The table lists the outward shift of the neighbours and gap between filled and empty levels of 8 point defects in crystals that contain titanium. All values were calculated with r2SCAN in VASP.

| crystal | crystal structure | defect | mean outward shift of neighbours (Å) | gap between filled and empty levels (eV) |
|---|---|---|---|---|
| TiVO3 | R3c | Ti-on-V antisite, cell of 40 atoms | −0.031 | 0.00 |
| HfTi3Ni4Si4 | P-43m | Ni-on-Si antisite (site 2 of 2), cell of 24 atoms | 0.063 | 0.00 |
| TiCoSb | half-Heusler | Ti-on-Sb antisite, cell of 24 atoms | −0.098 | 0.00 |
| BaTiB2O6 | R-3 | O vacancy, cell of 29 atoms | −0.302 | 1.42 |
| Na2Ti3Cl8 | R3m | Na vacancy (site 1 of 2), cell of 25 atoms | 0.025 | 0.00 |
| BaSr7Ti8O24 | Pm-3m | Sr vacancy (site 3 of 3), cell of 39 atoms | 0.075 | 0.00 |
| Zr2HfTiO8 | I-42m | Ti-on-Zr antisite, cell of 24 atoms | −0.175 | 3.53 |
| Ti4PdPt3Ge4 | P-43m | Pd-on-Ge antisite, cell of 24 atoms | 0.093 | 0.00 |

The outward shift of the neighbours spans from −0.302 Å for the O vacancy in BaTiB2O6 to 0.093 Å for the Pd-on-Ge antisite in Ti4PdPt3Ge4. In most cases, where the outward shift of the neighbours is larger, the gap between filled and empty levels is smaller.

The trend fails for the Ti-on-Zr antisite in Zr2HfTiO8 against the O vacancy in BaTiB2O6. Outward shift of the neighbours: −0.175 Å and −0.302 Å. Gap between filled and empty levels: 3.53 eV and 1.42 eV. The gap between filled and empty levels of the Ti-on-Zr antisite in Zr2HfTiO8 is larger despite the larger outward shift of the neighbours. The 4 crystals that contain oxygen have a mean outward shift of the neighbours of −0.108 Å. The rest average 0.021 Å.